### Calculated Young's modulus and density, crystals of space group P3m1

Runs in UPET with PET-OMat-S gave the Young's modulus and density of the 9 crystals of space group P3m1 listed in the table.

| crystal | Young's modulus (GPa) | density (g/cm³) |
|---|---|---|
| Cd3HgTe3S | 36.2 | 5.8 |
| AlInSbAs | 66.0 | 4.7 |
| Al4In2BiAs4P | 69.5 | 4.6 |
| CoNiRuSi6 | 109.2 | 5.2 |
| Si5C | 151.9 | 2.5 |
| HfNbSi2C4 | 167.2 | 6.0 |
| Al2B2P3N | 199.1 | 2.8 |
| Si7PbC8 | 344.9 | 4.6 |
| TaWMo2CN3 | 523.8 | 12.1 |

The density was highest for TaWMo2CN3 (12.1 g/cm³) and lowest for Si5C (2.5 g/cm³). In this table, knowing the density of a crystal said little about its Young's modulus.